Comparison of electron affinity, minimum direct gap and ionisation energy across films with (101) faces

Each row gives the calculated electron affinity, minimum direct gap and ionisation energy for one of 7 films with (101) faces. The calculations used PBE, run in VASP. The geometries come from an earlier relaxation with PBEsol.

```
crystal        crystal structure                     film  electron affinity (eV)  minimum direct gap (eV)  ionisation energy (eV)
Si2Sn(101)              I4_1/amd         12.0 Å, H-capped                   3.798                     0.62                   4.352
BaZn2As2(101)                  –  12 Å, As at the surface                   3.993                     0.49                   4.393
Bi2TeO2(101)              I4/mmm                    3.8 Å                   3.579                     1.44                   4.569
HfO2(101)               P4_2/nmc                    8.8 Å                   2.511                     4.42                   6.753
ZrO2(101)               P4_2/nmc                    8.8 Å                   3.067                     3.85                   6.757
BaSrCl4(101)              P4/mmm                   16.3 Å                   1.892                     5.23                   7.106
GeO2(101)                 rutile                    7.3 Å                   5.521                     1.82                   7.339
```

A larger minimum direct gap generally goes with a higher ionisation energy. HfO2(101) and GeO2(101) depart from this. HfO2(101) has the larger minimum direct gap (4.42 eV against 1.82 eV), yet its ionisation energy is lower (6.753 eV against 7.339 eV). GeO2(101) shows the highest ionisation energy of the set, 7.339 eV, and Si2Sn(101) the lowest, 4.352 eV.